For 6 films that contain boron, the work function and density of states near the Fermi level were calculated with r2SCAN+SOC, using the unnamed code, and are collected in the table below. Before these calculations, the structures had been relaxed with r2SCAN.

| crystal | crystal structure | film | work function (eV) | DOS within 0.2 eV of the Fermi level (states/eV per atom) |
|---|---|---|---|---|
| ThReB4(010) | Cmmm | 4.8 Å | 3.292 | 0.7 |
| ThRu2B2(001) | Fddd | 7.5 Å | 3.122 | 0.6 |
| MoB2(11-20) | P6/mmm | 9.1 Å | 5.338 | 0.5 |
| LaBC(100) | I4mm | 6.0 Å | 3.389 | 0.3 |
| ThWB4(010) | Cmmm | 14.4 Å | 3.104 | 0.3 |
| HfB2(10-11) | P6/mmm | 14.9 Å | 4.296 | 0.2 |

No clear connection between the density of states near the Fermi level and the work function can be read from this table. A mean density of states near the Fermi level of 0.5 states/eV per atom is found for the 3 crystals that contain thorium, against 0.3 states/eV per atom for the remaining ones.